**Data for crystals that contain gallium: volume per atom, shear modulus and band gap**

This table holds calculated volume per atom, shear modulus and band gap for 8 crystals that contain gallium. I ran the calculations in the unnamed code at the HISS level. The column with the mean atomic mass is taken from the formula, not from the calculations.

```
crystal	structure	volume per atom (Å³)	shear modulus (GPa)	band gap (eV)	mean atomic mass (u)
Mg2GaAgTe4	I-42m	32.025	15.96	2.568	92
GaInAg2TeSe3	P1	27.657	18.03	1.602	96
LiGaSe2	I-42d	23.042	21.04	3.701	59
LiGa2AgSe4	I-4	23.899	21.15	2.828	71
Ga2CuAgTe2SeS	P1	25.079	24.75	1.791	85
Ga2CuAgTe2S2	C2	24.194	25.33	1.878	79
BaMgGa3	I-4m2	23.616	37.90	0.000	74
Y3GaO	Pm-3m	20.527	52.83	0.000	70
```

I find that a higher shear modulus usually goes with a smaller volume per atom here. I note Ga2CuAgTe2S2 and LiGaSe2 as one departure from the rule. The shear modulus of Ga2CuAgTe2S2 (25.33 GPa) is higher than that of LiGaSe2 (21.04 GPa), and still its volume per atom, 24.194 Å³, is larger than 23.042 Å³. The 5 crystals that contain silver have a mean shear modulus of 21.04 GPa, the others one of 37.26 GPa.

Calculations of this kind do not show whether all of these crystals can be made, and some of them exist only on paper.